**Calculated maximum atomic spin moment and gap between filled and empty levels of nitrogen interstitials**

Maximum atomic spin moment and gap between filled and empty levels, calculated with PBEsol in VASP, for 13 nitrogen interstitials. Values are below.

| crystal | crystal structure | defect | max. spin moment of an atom (μB) | gap between filled and empty levels (eV) |
|---|---|---|---|---|
| GaAlN2 | P3m1 | N interstitial, cell of 49 atoms | 0.26 | 0.00 |
| YSc2InN4 | Pmmm | N interstitial, cell of 33 atoms | 0.26 | 0.00 |
| Si3N4 | P31c | N interstitial, cell of 29 atoms | 0.34 | 0.53 |
| GaN | wurtzite | N interstitial, cell of 37 atoms | 0.37 | 0.00 |
| YScN2 | P3m1 | N interstitial, cell of 37 atoms | 0.22 | 0.00 |
| Al4InN5 | R-3m | N interstitial, cell of 41 atoms | 0.21 | 0.00 |
| SrMg2N2 | P4mm | N interstitial, cell of 31 atoms | 0.26 | 0.37 |
| BN | wurtzite | N interstitial, cell of 37 atoms | 0.38 | 0.00 |
| Hf3Ge3N8 | R3 | N interstitial, cell of 29 atoms | 0.27 | 0.31 |
| Mg4HfN4 | P-43m | N interstitial, cell of 37 atoms | 0.30 | 0.10 |
| Mg3NF3 | Pm-3m | N interstitial, cell of 29 atoms | 0.30 | 0.00 |
| GaAl3N4 | P-42m | N interstitial, −3% biaxial strain in the (001) plane, cell of 33 atoms | 0.40 | 0.15 |
| Al6P5N | P31m | N interstitial, cell of 37 atoms | 0.25 | 0.23 |

For maximum atomic spin moment, the N interstitial in GaAl3N4 is at the top with 0.40 μB and the N interstitial in Al4InN5 at the bottom with 0.21 μB. Gap between filled and empty levels and maximum atomic spin moment do not follow each other here in any clear way. 3 crystals contain gallium. Their mean maximum atomic spin moment is 0.34 μB. The others average 0.28 μB.